### A computational survey of effective electron mass, effective hole mass and minimum direct gap in crystals of four elements

I calculated the effective electron mass, effective hole mass and minimum direct gap of 13 crystals of four elements with PBEsol in CP2K and list the results in the table below. The structures used here had been relaxed beforehand with PBE, a different method.

| crystal | structure | electron mass (mₑ) | hole mass (mₑ) | minimum direct gap (eV) |
|---|---|---|---|---|
| LuScAl2O6 | Pmma | 1.44 | 1.2 | 3.7 |
| LaYAl2O6 | I-42m | 0.58 | 1.0 | 3.5 |
| Mg2TiSiO6 | R3 | 1.98 | 1.6 | 3.4 |
| LiNb2HO6 | R3 | 1.67 | 1.8 | 3.2 |
| LuAl2BiO6 | R3 | 0.43 | 1.6 | 2.8 |
| ZrTiPb2O6 | P4/mmm | 0.26 | 0.4 | 2.1 |
| SrTiAl2O6 | R32 | 1.27 | 1.3 | 2.0 |
| Ba2TaBiS6 | Fm-3m | 0.58 | 0.6 | 1.1 |
| ZnCdSn2O4 | P4mm | 0.24 | 0.5 | 1.0 |
| Y2Sc3GaN6 | Cm | 0.25 | 0.5 | 0.7 |
| ZnCdCo4O8 | F-43m | 1.00 | 3.8 | 0.5 |
| Zn4CdSeS4 | R3m | 0.11 | 0.3 | 0.5 |
| ZnCd3Te2Se2 | Cmm2 | 0.04 | 0.1 | 0.3 |

- Of all entries, LuScAl2O6 has the largest minimum direct gap (3.7 eV) and ZnCd3Te2Se2 the smallest (0.3 eV).
- I observe a tendency for the minimum direct gap to increase along with the effective electron mass, with some exceptions.
- Compare ZnCdCo4O8 and ZrTiPb2O6. The effective electron mass of ZnCdCo4O8 is larger (1.00 mₑ against 0.26 mₑ), but its minimum direct gap is smaller (0.5 eV against 2.1 eV), contrary to the tendency.
- I find a mean minimum direct gap of 0.6 eV for the 4 crystals that contain cadmium, and of 2.5 eV for all others.